## Table of mean nearest-neighbour distance and surface energy: films with (010) faces that contain carbon

This table collects 10 films with (010) faces that contain carbon. Their mean nearest-neighbour distance and surface energy were calculated with UPET 0.3.1 at the PET-MAD-S 1.6 level.

```
crystal,crystal structure,film,mean nearest-neighbour distance (Å),surface energy (J/m²)
LiBC5(010),Amm2,11.5 Å,1.51,3.594
TaNbCN(010),Cm,4.5 Å,2.10,3.315
YIrC2(010),Amm2,11.6 Å,1.85,2.198
Hf2Ta3C5(010),Immm,4.5 Å,2.19,1.924
Zr2HfCN2(010),Imm2,6.9 Å,2.24,1.671
Ti3CN2(010),Cmmm,19.1 Å,2.09,1.636
Ta2VC3(010),Immm,8.7 Å,2.09,1.542
Ti2Al2CN(010),Imm2,6.2 Å,2.04,1.506
Si4GeC(010),Cm,7.2 Å,2.02,1.403
LiC(010),Immm,21.7 Å,1.72,0.953
```

The highest surface energy in this set belongs to LiBC5(010) (3.594 J/m²). The lowest belongs to LiC(010) (0.953 J/m²). The mean nearest-neighbour distance does not follow the surface energy in any obvious pattern within this set.